### Results for crystals of space group I4/mmm that contain copper: elastic constant C44 and Poisson's ratio

This table gives calculated values, not measured ones: the elastic constant C44 and Poisson's ratio of 9 crystals of space group I4/mmm that contain copper, obtained with SevenNet-l3i5 in SevenNet.

| crystal | C44 (GPa) | Poisson's ratio |
|---|---|---|
| CoCu2 | 88.5 | 0.372 |
| Zn2CuO3 | 69.1 | 0.370 |
| Co4Cu3Ag | 97.0 | 0.357 |
| Al2Co2Cu | 79.4 | 0.356 |
| Ce2CuO4 | 18.5 | 0.349 |
| Co2NiCu | 122.6 | 0.344 |
| Co2Cu | 113.9 | 0.342 |
| Mg3Cu2O5 | 84.2 | 0.315 |
| Na2CuO2 | 16.0 | 0.276 |

The elastic constant C44 does not follow the Poisson's ratio in any clear way here.